Calculated band gap and mean nearest-neighbour distance of crystals of space group C2 that contain chlorine

For 9 crystals of space group C2 that contain chlorine, the band gap and mean nearest-neighbour distance were calculated in VASP with PBEsol, and the table collects the results.

```
crystal      band gap (eV)  mean nearest-neighbour distance (Å)
Cu6HS2Cl               0.4                                 1.94
Fe2NCl                 0.0                                 1.95
Ni3Sb2PCl              0.0                                 2.30
Al2Ga2P3Cl3            1.1                                 2.36
Cd4P6ICl               1.1                                 2.42
Na6HS2Cl               2.6                                 2.47
Na5LiBr2Cl4            4.5                                 2.73
K6HS2Cl                2.2                                 2.84
BaLaBiCl8              3.1                                 2.86
```

At the top of the range in mean nearest-neighbour distance stood BaLaBiCl8 with 2.86 Å, and at the bottom Cu6HS2Cl with 1.94 Å. Where the band gap was larger, the mean nearest-neighbour distance was usually larger too. A counterexample was Cu6HS2Cl compared with Ni3Sb2PCl. Its band gap of 0.4 eV exceeded the 0.0 eV of Ni3Sb2PCl, but its mean nearest-neighbour distance of 1.94 Å was smaller than the 2.30 Å of Ni3Sb2PCl.